Below are 19 films with (010) faces. Their density of states near the Fermi level and work function were calculated using PBEsol as implemented in SIESTA. The geometries used here come from an earlier relaxation with r2SCAN.

<table>
<tr><th>crystal</th><th>crystal structure</th><th>film</th><th>DOS within 0.2 eV of the Fermi level (states/eV per atom)</th><th>work function (eV)</th></tr>
<tr><td>Ca3Au(010)</td><td>Pnma</td><td>9.7 Å</td><td>0.844</td><td>1.5</td></tr>
<tr><td>Sr2FeO3(010)</td><td>Immm</td><td>7.6 Å</td><td>0.596</td><td>1.8</td></tr>
<tr><td>ZrHfN2(010)</td><td>Pmmn</td><td>6.8 Å</td><td>0.317</td><td>2.1</td></tr>
<tr><td>Sc6As2S(010)</td><td>C2/m</td><td>5.6 Å</td><td>1.236</td><td>2.8</td></tr>
<tr><td>Ti3MoN2(010)</td><td>Imm2</td><td>8.3 Å</td><td>0.873</td><td>3.1</td></tr>
<tr><td>TiNb2N3(010)</td><td>Cmcm</td><td>15.3 Å</td><td>0.419</td><td>3.2</td></tr>
<tr><td>Ta3WMo2(010)</td><td>Amm2</td><td>9.6 Å</td><td>1.034</td><td>3.5</td></tr>
<tr><td>YSc5N6(010)</td><td>Cmmm</td><td>20.4 Å</td><td>0.021</td><td>3.6</td></tr>
<tr><td>YNiC2(010)</td><td>Amm2</td><td>9.0 Å</td><td>0.430</td><td>4.0</td></tr>
<tr><td>Ni3Sn3Bi(010)</td><td>Cm</td><td>10.2 Å</td><td>0.598</td><td>4.3</td></tr>
<tr><td>TaNbAsP(010)</td><td>Imm2</td><td>10.2 Å</td><td>0.545</td><td>4.4</td></tr>
<tr><td>TaAsO(010)</td><td>P2_1/c</td><td>8.4 Å</td><td>0.293</td><td>4.5</td></tr>
<tr><td>ZrHfCo4Si4(010)</td><td>C2/m</td><td>3.7 Å</td><td>0.946</td><td>4.5</td></tr>
<tr><td>TaW3Mo(010)</td><td>Fmm2</td><td>6.7 Å</td><td>0.879</td><td>4.5</td></tr>
<tr><td>W2MoSi5Ge(010)</td><td>Cm</td><td>4.6 Å</td><td>0.588</td><td>4.6</td></tr>
<tr><td>CoNiSi2(010)</td><td>Pmn2_1</td><td>15.5 Å</td><td>0.556</td><td>4.8</td></tr>
<tr><td>Cu2Pt(010)</td><td>P2_1/m</td><td>4.0 Å</td><td>0.660</td><td>4.8</td></tr>
<tr><td>Cu2GeS3(010)</td><td>Imm2</td><td>22.1 Å</td><td>0.070</td><td>4.8</td></tr>
<tr><td>PtRu5(010)</td><td>Pmmn</td><td>19.3 Å</td><td>1.088</td><td>5.1</td></tr>
</table>

The work function ranges from 1.5 eV for Ca3Au(010) to 5.1 eV for PtRu5(010). The values give no clear sign that work function and density of states near the Fermi level are connected in this set.